Calculated work function and mean nearest-neighbour distance for films with (110) faces

For 10 films with (110) faces, the work function and mean nearest-neighbour distance were calculated at the LDA level in the unnamed code. The results are tabulated below.

| crystal | crystal structure | film | work function (eV) | mean nearest-neighbour distance (Å) |
|---|---|---|---|---|
| Au(110) | fcc | 22.9 Å | 5.4 | 2.8214 |
| ThS(110) | rock salt | 8.0 Å | 3.3 | 2.7710 |
| TiAg(110) | P4/nmm | 8.0 Å | 4.3 | 2.7396 |
| Ti2InAg(110) | P4mm | 7.0 Å | 4.4 | 2.7272 |
| MnZn3Sn2S6(110) | – | 7 Å, Sn at the surface | 4.0 | 2.4711 |
| RuSi(110) | CsCl type | 8.2 Å | 5.2 | 2.4525 |
| MnZnS2(110) | P4/mmm | 9.8 Å | 4.3 | 2.3973 |
| NiCu(110) | P4/mmm | 3.4 Å | 5.3 | 2.3571 |
| NiCu2(110) | fluorite | 11.3 Å | 5.2 | 2.2935 |
| Ga2SbN(110) | – | 9 Å, N at the surface | 5.0 | 2.1649 |

Across these crystals, the mean nearest-neighbour distance gave no useful indication of the work function.